### Calculated ionisation energy, minimum direct gap and electron affinity for films that contain aluminium

The ionisation energy, minimum direct gap and electron affinity of 10 films that contain aluminium, calculated at the HSE06@PBE level with GPAW 26.7.0, are listed in the table. Structural relaxation was performed separately, using r2SCAN, before the properties were computed.

```
crystal	crystal structure	film	ionisation energy (eV)	minimum direct gap (eV)	electron affinity (eV)
Al2O3(100)	C2/m	22.9 Å	8.11	6.5	1.9
AlInO3(11-20)	R3m	6.5 Å	7.73	3.3	4.5
AlGa2N3(100)	Cmc2_1	9.5 Å	6.78	3.5	3.3
AlP(10-10)	wurtzite	13.4 Å	6.12	2.7	3.6
AlGaInP3(010)	Cm	7.9 Å	5.92	2.3	3.8
Al4SbAs3(010)	Cm	4.1 Å	5.91	2.7	3.4
AlInP2(100)	P-4m2	6.0 Å	5.77	1.5	4.6
AlAs(110)	zinc blende	10.1 Å	5.75	2.0	4.3
AlInSbP(11-20)	R3m	10.8 Å	5.33	1.4	3.9
Al2SbP(11-20)	P3m1	14.3 Å	5.03	1.6	3.7
```

Among the crystals listed, Al2O3(100) exhibits the largest minimum direct gap, at 6.5 eV, while AlInSbP(11-20) exhibits the smallest, at 1.4 eV. As a general tendency, crystals whose ionisation energy is higher also have a larger minimum direct gap. One counterexample is found in AlInO3(11-20), whose ionisation energy is higher than that of AlGa2N3(100) (7.73 eV against 6.78 eV) while its minimum direct gap is smaller (3.3 eV against 3.5 eV). Averaged over the 5 crystals that contain phosphorus, the minimum direct gap amounts to 1.9 eV. The average over the rest of the table is 3.6 eV.